Minimum direct gap, ionisation energy and electron affinity were calculated for 6 single layers with LAK in VASP and are collected below. Geometry from a prior relaxation with PBEsol.

```
crystal     minimum direct gap (eV)  ionisation energy (eV)  electron affinity (eV)
ZnCdF4                        4.668                   9.174                     4.5
ZrTiSn2Se8                    0.947                   6.176                     5.3
WTe2                          1.387                   4.630                     3.2
SnPHO3                        4.507                   6.202                     1.8
Sb2Se3                        1.262                   5.194                     4.0
WO2                           2.295                   6.619                     4.9
```

In most rows a higher ionisation energy goes with a larger minimum direct gap. Counterexample: ionisation energy of ZrTiSn2Se8 is higher than that of WTe2 (6.176 eV, 4.630 eV), yet the minimum direct gap of ZrTiSn2Se8 is smaller (0.947 eV, 1.387 eV). Range of minimum direct gap: from 0.947 eV for ZrTiSn2Se8 to 4.668 eV for ZnCdF4.